### Mean nearest-neighbour distance, formation energy, density of states near the Fermi level and density across crystals that contain zirconium

Here are 11 crystals that contain zirconium. Their mean nearest-neighbour distance, formation energy, density of states near the Fermi level and density were calculated with mBEEF in VASP.

| crystal | structure | mean nearest-neighbour distance (Å) | formation energy (eV/atom) | DOS within 0.2 eV of the Fermi level (states/eV per atom) | density (g/cm³) |
|---|---|---|---|---|---|
| Zr2TiMoN2 | Amm2 | 2.1045 | -1.0869 | 0.514 | 7.1 |
| Zr2TiNbN2 | Amm2 | 2.1414 | -1.2227 | 0.441 | 6.8 |
| Zr2TiTaN2 | Amm2 | 2.1422 | -1.1959 | 0.429 | 8.5 |
| ZrHf2WN4 | P3m1 | 2.1866 | -1.2726 | 0.323 | 12.9 |
| ZrHfRuN3 | P3m1 | 2.1910 | -1.1304 | 0.325 | 10.5 |
| ZrHfTiN3 | P3m1 | 2.1946 | -1.8122 | 0.344 | 9.1 |
| ZrHf2VN4 | P3m1 | 2.1958 | -1.5208 | 0.468 | 10.7 |
| Zr2VC3 | P-3m1 | 2.2372 | -0.7291 | 0.377 | 6.5 |
| ZrHf3N4 | P4/mmm | 2.2399 | -1.8290 | 0.287 | 12.4 |
| Zr2WSi2 | P4/mbm | 2.5433 | -0.7068 | 0.328 | 8.4 |
| ZrTiSi | P-62m | 2.6576 | -0.7883 | 0.633 | 5.3 |

The density ranges from 5.3 g/cm³ for ZrTiSi to 12.9 g/cm³ for ZrHf2WN4. Crystals with a higher formation energy mostly have a lower density. Compare ZrHf2WN4 and ZrHfTiN3: the formation energy of ZrHf2WN4 is higher (-1.2726 eV/atom against -1.8122 eV/atom), while its density is higher (12.9 g/cm³ against 9.1 g/cm³).